For 11 crystals that contain zirconium, we calculated the mean nearest-neighbour distance, density and band gap with r2SCAN, using the unnamed plane-wave code, and collect the results in the following table. The column with the mean atomic mass contains no calculated values. These follow from the formula of each crystal.

| crystal | structure | mean atomic mass (u) | mean nearest-neighbour distance (Å) | density (g/cm³) | band gap (eV) |
|---|---|---|---|---|---|
| ZrHfRuN3 | P3m1 | 68.8 | 2.2018 | 10.35 | 0.00 |
| Zr2WSi2 | P4/mbm | 84.5 | 2.5624 | 8.24 | 0.00 |
| ZrTiCu | I4mm | 67.5 | 2.7225 | 6.52 | 0.00 |
| ZrZn4Sb2As2 | P4/mmm | 82.9 | 2.6657 | 6.11 | 0.00 |
| Ba2ZrO4 | I4/mmm | 61.4 | 2.2565 | 6.02 | 3.62 |
| Zr2S | P6_3/mmc | 71.5 | 2.6524 | 5.81 | 0.00 |
| ZrO2 | P2_1/c | 41.1 | 2.0872 | 5.78 | 4.16 |
| ZrTiSe4 | P-4m2 | 75.8 | 2.6191 | 5.52 | 0.24 |
| ZrMoO5 | Pm | 38.2 | 1.8776 | 4.67 | 1.19 |
| Mg3ZrSn2O9 | P-3m1 | 36.4 | 2.0598 | 4.52 | 2.10 |
| Mg2ZrTiO6 | I4mm | 28.4 | 1.9154 | 3.49 | 3.51 |

In most cases, a higher mean atomic mass goes together with a smaller band gap. The trend does not hold for ZrTiSe4 and ZrTiCu. Although ZrTiSe4 has the higher mean atomic mass of the two (75.8 u against 67.5 u), its band gap is larger than that of ZrTiCu (0.24 eV against 0.00 eV). Averaged over the 5 crystals that contain oxygen, the band gap is 2.92 eV. For the others, the mean is 0.04 eV.